We computed ionisation energy, electron affinity and band gap with PBE+D3 in VASP for 8 single layers, and the table gives the results. The crystal structures had been relaxed beforehand, using PBEsol.

```
crystal      ionisation energy (eV)  electron affinity (eV)  band gap (eV)
BiSbTeSe2                       5.5                     4.7            0.9
Al3GaTe2SeS                     5.5                     3.8            1.8
BiSbTe3                         5.1                     4.3            0.8
Al4Te2SeS                       5.6                     3.8            1.8
BiSbSe3                         5.5                     4.9            0.6
SbAsTeSe2                       5.2                     4.7            0.5
HgGeCl6                         7.4                     4.9            2.5
HgGeBr6                         6.8                     5.3            1.5
```

At one end of the ionisation energy range we find HgGeCl6 with 7.4 eV, and at the other end BiSbTe3 with 5.1 eV. On the whole, the ionisation energy follows the band gap: a crystal with a larger band gap usually has a higher ionisation energy. The tendency does not hold for Al3GaTe2SeS and HgGeBr6. The band gap is 1.8 eV for Al3GaTe2SeS and 1.5 eV for HgGeBr6, while the ionisation energy is 5.5 eV and 6.8 eV respectively, so the ionisation energy of Al3GaTe2SeS is lower. A mean ionisation energy of 5.4 eV holds for the 5 crystals that contain tellurium, while the rest average 6.6 eV.